The table lists the band gap and transverse speed of sound of 12 crystals that contain gallium, calculated with PBE in VASP 6.6.1.

| crystal | band gap (eV) | transverse speed of sound (km/s) |
|---|---|---|
| GaIn2Sb3 (P3m1) | 0.000 | 1.949 |
| AlGaSe3 (Cc) | 1.274 | 2.155 |
| LiSc2Ga2 (P4/mbm) | 0.000 | 2.942 |
| AlGa4Sb5 (I-4m2) | 0.000 | 2.381 |
| Sc3GaN4 (Pm-3m) | 0.000 | 5.377 |
| YScGaN3 (P3m1) | 0.849 | 3.375 |
| GaIn2Sb2As (P3m1) | 0.000 | 2.085 |
| GaNi3 (Cu3Au type) | 0.000 | 2.939 |
| Ga3BAs4 (P-43m) | 0.529 | 3.101 |
| AlGaCu2O4 (C2/m) | 1.262 | 3.501 |
| Ga3InSbP3 (R3m) | 0.203 | 2.835 |
| GaRu (CsCl type) | 0.000 | 2.997 |

In this table, transverse speed of sound and band gap show no clear relation. The highest transverse speed of sound in the table belongs to Sc3GaN4, 5.377 km/s, the lowest to GaIn2Sb3, 1.949 km/s.